**The density of states near the Fermi level and defect formation energy of point defects in crystals that contain palladium**

Calculations with r2SCAN in GPAW supplied the density of states near the Fermi level and defect formation energy of the 8 point defects in crystals that contain palladium shown in the table.

```json
[
  {"crystal": "Y3Pd4", "crystal structure": "R-3", "defect": "Y-on-Pd antisite (site 2 of 3), cell of 28 atoms", "DOS within 0.4 eV of the Fermi level (states/eV per atom)": 0.55, "defect formation energy (eV)": 3.610},
  {"crystal": "PdPtSi2", "crystal structure": "P2_1/m", "defect": "Pt vacancy, cell of 31 atoms", "DOS within 0.4 eV of the Fermi level (states/eV per atom)": 0.25, "defect formation energy (eV)": 2.296},
  {"crystal": "Hf2Pd", "crystal structure": "I4/mmm", "defect": "Pd-on-Hf antisite, cell of 27 atoms", "DOS within 0.4 eV of the Fermi level (states/eV per atom)": 0.70, "defect formation energy (eV)": 1.988},
  {"crystal": "SrPd2AsP", "crystal structure": "I4mm", "defect": "As-on-P antisite, cell of 25 atoms", "DOS within 0.4 eV of the Fermi level (states/eV per atom)": 0.40, "defect formation energy (eV)": 0.092},
  {"crystal": "BaPd2", "crystal structure": "cubic Laves", "defect": "Pd vacancy, cell of 23 atoms", "DOS within 0.4 eV of the Fermi level (states/eV per atom)": 0.23, "defect formation energy (eV)": 0.632},
  {"crystal": "Al3Pd2", "crystal structure": "P-3m1", "defect": "B interstitial, cell of 31 atoms", "DOS within 0.4 eV of the Fermi level (states/eV per atom)": 0.24, "defect formation energy (eV)": 2.772},
  {"crystal": "PdTe", "crystal structure": "NiAs type", "defect": "Pd interstitial, cell of 33 atoms", "DOS within 0.4 eV of the Fermi level (states/eV per atom)": 0.51, "defect formation energy (eV)": 1.397},
  {"crystal": "Li2CdPd", "crystal structure": "Heusler", "defect": "Li vacancy, cell of 31 atoms", "DOS within 0.4 eV of the Fermi level (states/eV per atom)": 0.30, "defect formation energy (eV)": 0.858}
]
```

Knowing the density of states near the Fermi level of one of these crystals gives little indication of its defect formation energy. Among the crystals listed, the Pd-on-Hf antisite in Hf2Pd has the highest density of states near the Fermi level, at 0.70 states/eV per atom, and the Pd vacancy in BaPd2 the lowest density of states near the Fermi level, at 0.23 states/eV per atom. The defects are neutral, and their energies refer to atoms exchanged with the pure elements.